Density, lattice parameter a and band gap for a set of crystals of space group I-42d

In the table below are the density, lattice parameter a and band gap of 14 crystals of space group I-42d. These values were not taken from elsewhere but calculated by us with LAK in VASP.

| crystal | density (g/cm³) | a (Å) | band gap (eV) |
|---|---|---|---|
| LiBS2 | 2.27 | 5.3587 | 3.18 |
| MgGeP2 | 2.93 | 5.7705 | 2.12 |
| CdSiAs2 | 4.80 | 6.0211 | 1.16 |
| InAuTe2 | 6.67 | 6.5646 | 0.00 |
| CdSnP2 | 4.56 | 6.0278 | 1.04 |
| GeSe2 | 4.36 | 5.9879 | 2.21 |
| ZnGeAs2 | 5.03 | 5.7751 | 0.66 |
| AgBS2 | 4.51 | 5.6163 | 2.78 |
| InAgSe2 | 5.31 | 6.2912 | 0.69 |
| SiPbP2 | 5.15 | 6.6973 | 0.26 |
| CdGeP2 | 4.36 | 5.8589 | 1.41 |
| CdSiP2 | 3.83 | 5.7766 | 1.99 |
| SiGe2Pb | 5.77 | 6.0647 | 0.00 |
| GaAuTe2 | 6.80 | 6.3799 | 0.00 |

As the band gap becomes larger, the density generally becomes lower, though a few crystals may depart from this pattern. The comparison between AgBS2 and CdSiP2 runs the other way. Although the band gap of AgBS2 is larger, at 2.78 eV against 1.99 eV, its density is higher, at 4.51 g/cm³ against 3.83 g/cm³. Along CdSiP2 1.99 eV, CdGeP2 1.41 eV, CdSnP2 1.04 eV, where only one element is replaced by the next one down its group, each step brings a drop in the band gap.